The data set covers 12 lead-doped crystals. For each of them it gives the maximum gap near the Fermi level and distance to the site's neighbours, calculated with r2SCAN+D3(BJ) using VASP.

```
crystal      crystal structure                      defect  max. gap near the Fermi level (eV)  mean distance to neighbours (Å)
Na3Sb                 P6_3/mmc  Pb-doped, cell of 24 atoms                                 1.0                            3.348
Bi3SbTe3Se3                 Cm  Pb-doped, cell of 30 atoms                                 0.4                            3.131
ScAlSe3                   P3m1  Pb-doped, cell of 35 atoms                                 2.0                            2.827
GaSe                     P-6m2  Pb-doped, cell of 32 atoms                                 0.3                            2.746
BiSBr                     Pnma  Pb-doped, cell of 24 atoms                                 2.2                            2.887
BaSnF4                  P4/nmm  Pb-doped, cell of 24 atoms                                 3.6                            2.324
Sb2Te2Se                  R-3m  Pb-doped, cell of 35 atoms                                 0.3                            3.108
SbI3                       R-3  Pb-doped, cell of 32 atoms                                 2.3                            3.183
SbBr3                      R-3  Pb-doped, cell of 32 atoms                                 2.7                            3.018
InSe                       R3m  Pb-doped, cell of 28 atoms                                 0.3                            2.868
BiS2                      C2/m  Pb-doped, cell of 36 atoms                                 1.2                            2.911
BiBr3                     C2/m  Pb-doped, cell of 32 atoms                                 2.6                            2.882
```

Between distance to the site's neighbours and maximum gap near the Fermi level there is no evident trend across the listed crystals.